### Crystals of space group R3m: maximum zone-centre phonon frequency without LO shift, formation energy, density and volume per atom

Collected below are 12 crystals of space group R3m and their maximum zone-centre phonon frequency without LO shift, formation energy, density and volume per atom, each value the result of a PET-OMAD-S calculation in UPET.

| crystal | max. phonon at Γ, no LO shift (cm⁻¹) | formation energy (eV/atom) | density (g/cm³) | volume per atom (Å³) |
|---|---|---|---|---|
| InSbSe3 | 192.9 | −0.048 | 6.5 | 24.3 |
| Ga4CdBi4S | 304.3 | −0.064 | 6.9 | 30.3 |
| AlIn4Sb4As | 309.0 | −0.092 | 5.4 | 32.2 |
| Al2Ga5Bi3As4 | 336.8 | −0.103 | 6.0 | 26.4 |
| Ga4InSb3As2 | 244.1 | −0.134 | 5.5 | 27.3 |
| Ga7SbAs5P | 349.5 | −0.278 | 5.2 | 23.1 |
| HfTi2Ta2Si5 | 400.0 | −0.377 | 7.7 | 16.7 |
| TiVMoC2 | 695.1 | −0.549 | 6.7 | 10.9 |
| Mg4Te2SeS | 348.1 | −1.030 | 3.4 | 28.6 |
| YSc3Ga3N7 | 652.3 | −1.184 | 5.8 | 10.8 |
| Hf6NbC4N3 | 680.3 | −1.328 | 12.7 | 11.8 |
| HfTi4CN4 | 670.1 | −1.762 | 7.4 | 9.9 |

Looking at formation energy alone, InSbSe3 leads with −0.048 eV/atom, and HfTi4CN4 trails with −1.762 eV/atom. As a rule, the formation energy falls as the maximum zone-centre phonon frequency without LO shift rises in this table.

Not every pair fits. With a maximum zone-centre phonon frequency without LO shift of 309.0 cm⁻¹, AlIn4Sb4As is ahead of Ga4InSb3As2 at 244.1 cm⁻¹, but its formation energy of −0.092 eV/atom is higher than the −0.134 eV/atom of Ga4InSb3As2. The comparison of HfTi2Ta2Si5 with Mg4Te2SeS runs against the trend as well. Although HfTi2Ta2Si5 has the higher maximum zone-centre phonon frequency without LO shift (400.0 cm⁻¹ versus 348.1 cm⁻¹), the formation energy of HfTi2Ta2Si5, at −0.377 eV/atom, is higher than the −1.030 eV/atom found for Mg4Te2SeS. The 3 crystals that contain nitrogen have a mean formation energy of −1.425 eV/atom, the others one of −0.297 eV/atom. In maximum zone-centre phonon frequency without LO shift, Ga7SbAs5P and Mg4Te2SeS hardly differ (349.5 cm⁻¹ and 348.1 cm⁻¹), yet the formation energy of Ga7SbAs5P is −0.278 eV/atom while that of Mg4Te2SeS is −1.030 eV/atom.